Calculated work function and density of states near the Fermi level for films that contain aluminium

For 15 films that contain aluminium we calculated the work function and density of states near the Fermi level with HSE06 in the unnamed plane-wave code, and the table collects those values. Before these calculations, the crystal structures had already been relaxed with r2SCAN.

```
crystal,crystal structure,film,work function (eV),DOS within 0.2 eV of the Fermi level (states/eV per atom)
AlPd(110),P2_13,6.9 Å,4.6,0.311
Hf2AlN(11-20),P6_3/mmc,7.9 Å,3.2,0.396
Ti4Al3(0001),P6_3/m,4.5 Å,4.3,0.881
Al4CoIr2(0001),R-3m,6.6 Å,4.4,0.461
Al4Ni5Cu(110),P4/mmm,4.1 Å,4.7,0.423
CrAl(100),P4/nmm,11.9 Å,4.2,0.411
AlAg8(100),I4/mmm,8.5 Å,4.1,0.269
Ta2AlC(10-10),P6_3/mmc,8.0 Å,4.3,0.400
Ti5AlSb2(101),I4/mcm,9.2 Å,3.8,0.575
Ta6Al7(10-11),R-3m,13.1 Å,4.0,0.478
Ti2AlO5(001),Cmcm,14.5 Å,3.3,0.393
Al2Pt(311),antifluorite,7.1 Å,4.5,0.419
Al3CuRu2(110),P4/mmm,8.6 Å,4.7,0.323
Sc3AlCu2(101),P4/mmm,9.2 Å,3.6,0.734
TiAl5Ru6(010),Cmmm,6.3 Å,4.8,0.426
```

- For work function, the two ends are TiAl5Ru6(010) at 4.8 eV and Hf2AlN(11-20) at 3.2 eV.
- Knowing the density of states near the Fermi level of a crystal in this table doesn't really tell you much about its work function.
- Compare Ta2AlC(10-10) and Ti2AlO5(001). Their density of states near the Fermi level is nearly the same, 0.400 states/eV per atom and 0.393 states/eV per atom, but their work function differs clearly, 4.3 eV against 3.3 eV.